## Calculated maximum gap near the Fermi level and maximum atomic spin moment for point defects in crystals that contain germanium

For 9 point defects in crystals that contain germanium, the maximum gap near the Fermi level and maximum atomic spin moment were calculated with WC using SIESTA, and the results are given below. The geometries had been relaxed with a different method, r2SCAN, prior to these calculations.

```
crystal     crystal structure                                      defect  max. gap near the Fermi level (eV)  max. spin moment of an atom (μB)
Zr3GeO8                 I-42m                  Ta-doped, cell of 24 atoms                               3.462                               0.6
La2MgGeO6                 R-3                  Sb-doped, cell of 70 atoms                               3.306                               0.3
TlAgGeF6                F-43m         Ge-on-Ag antisite, cell of 36 atoms                               3.029                               0.3
Si2GeN4                    P1  Si vacancy (site 8 of 8), cell of 27 atoms                               2.385                               0.8
Zn2Si2GeO8               C2/m                Si vacancy, cell of 25 atoms                               2.381                               0.8
GeO2                     Pbcn                   V-doped, cell of 24 atoms                               1.571                               0.9
Zn4GeSnO8               F-43m                Zn vacancy, cell of 27 atoms                               1.037                               0.2
In2SiGeO7                  Cm                   P-doped, cell of 33 atoms                               0.693                               0.6
Si3Ge3N8                  P-6          N-on-Ge antisite, cell of 28 atoms                               0.247                               0.4
```

At 0.9 μB, V-doped GeO2 showed the largest maximum atomic spin moment of the table. The Zn vacancy in Zn4GeSnO8 showed the smallest maximum atomic spin moment, at 0.2 μB. In these results, maximum gap near the Fermi level and maximum atomic spin moment did not appear to be related in any clear way.